I ran HSE06 calculations in the unnamed plane-wave code for 6 crystals of the NiAs type that contain sulfur, and the table collects their density and lattice parameter c.

| crystal | density (g/cm³) | c (Å) |
|---|---|---|
| VS | 5.35 | 6.04 |
| NiS | 5.79 | 5.23 |
| CoS | 6.18 | 5.28 |
| NbS | 6.80 | 6.60 |
| HfS | 10.38 | 7.07 |
| TaS | 11.71 | 6.68 |

The largest lattice parameter c in the table belongs to HfS (7.07 Å), the smallest to NiS (5.23 Å). Crystals with a higher density mostly have a larger lattice parameter c as well, though not in every case. One exception is NiS: its density is higher than that of VS (5.79 g/cm³ against 5.35 g/cm³), yet its lattice parameter c is smaller (5.23 Å against 6.04 Å). Down the group, the lattice parameter c rises each time: VS 6.04 Å, NbS 6.60 Å, TaS 6.68 Å.